This entry recorded the Debye temperature, bulk modulus and elastic constant C13 of 11 crystals of three elements. All values were calculated at the PET-OMat-S level with UPET.

| crystal | structure | elastic Debye temperature (K) | bulk modulus (GPa) | C13 (GPa) |
|---|---|---|---|---|
| Hf3NbC4 | R-3m | 556 | 243.0 | 139.40 |
| NbRuB | P-62m | 510 | 260.7 | 225.97 |
| Ta3Nb5P8 | P3m1 | 503 | 189.8 | 130.59 |
| Hf4VN5 | R-3m | 491 | 245.5 | 172.50 |
| Co6SiGe2 | P-6 | 467 | 181.1 | 114.55 |
| Co2RuSi6 | P-3m1 | 445 | 153.3 | 131.99 |
| Si3Sn2C | P3m1 | 366 | 73.8 | 41.63 |
| TaVCo2 | P4/mmm | 348 | 190.1 | 149.24 |
| YRu3Sn2 | P6/mmm | 317 | 138.4 | 100.61 |
| Al2CuAg | P4/mmm | 246 | 92.3 | 76.27 |
| Mn2TeSe | P3m1 | 174 | 35.4 | 26.32 |

Hf3NbC4 showed the highest Debye temperature in the table (556 K), while the lowest Debye temperature, 174 K, was found for Mn2TeSe. The crystals with the higher Debye temperature generally also had the higher bulk modulus. Compared with TaVCo2, Co6SiGe2 had a higher Debye temperature, 467 K against 348 K, but a lower bulk modulus, 181.1 GPa against 190.1 GPa, contrary to the tendency. For the 3 crystals that contain niobium, the mean Debye temperature came to 523 K. The remaining crystals averaged 357 K.